Below are HSE06 results for 10 films with (010) faces. The calculations were run in the unnamed code and give the band gap, surface energy, electron affinity and ionisation energy of each crystal.

| crystal | crystal structure | film | band gap (eV) | surface energy (J/m²) | electron affinity (eV) | ionisation energy (eV) |
|---|---|---|---|---|---|---|
| CaO2(010) | C2/c | 7.1 Å | 3.877 | 1.284 | 1.2 | 5.091 |
| NiWO4(010) | P2/c | 16.9 Å | 3.588 | 0.920 | 5.5 | 9.115 |
| SrZnO2(010) | Pnma | 6.6 Å | 3.142 | 0.888 | 2.7 | 5.843 |
| CuWO4(010) | P2/c | 11.0 Å | 2.804 | 0.865 | 6.3 | 9.139 |
| Li2O(010) | Pnma | 7.7 Å | 3.876 | 0.854 | 0.9 | 4.814 |
| HfO2(010) | Pnma | 6.6 Å | 6.560 | 0.696 | 2.4 | 8.972 |
| MgHgS2(010) | Cm | 10.3 Å | 2.625 | 0.402 | 4.0 | 6.611 |
| Sc2TeS2(010) | Immm | 7.6 Å | 2.014 | 0.384 | 3.8 | 5.827 |
| ZnGaAgSe3(010) | Cm | 10.0 Å | 2.314 | 0.263 | 3.9 | 6.190 |
| Ag2GeTeS2(010) | Imm2 | 5.9 Å | 1.240 | 0.202 | 4.3 | 5.537 |

Of all crystals listed, HfO2(010) has the largest band gap (6.560 eV). Ag2GeTeS2(010) has the smallest band gap (1.240 eV). The band gap generally increases with the surface energy. This holds for most, though not necessarily all, of the crystals. The trend does not hold for NiWO4(010) and HfO2(010). NiWO4(010) has a higher surface energy than HfO2(010) (0.920 J/m² and 0.696 J/m²). Its band gap of 3.588 eV is still smaller than the 6.560 eV of HfO2(010).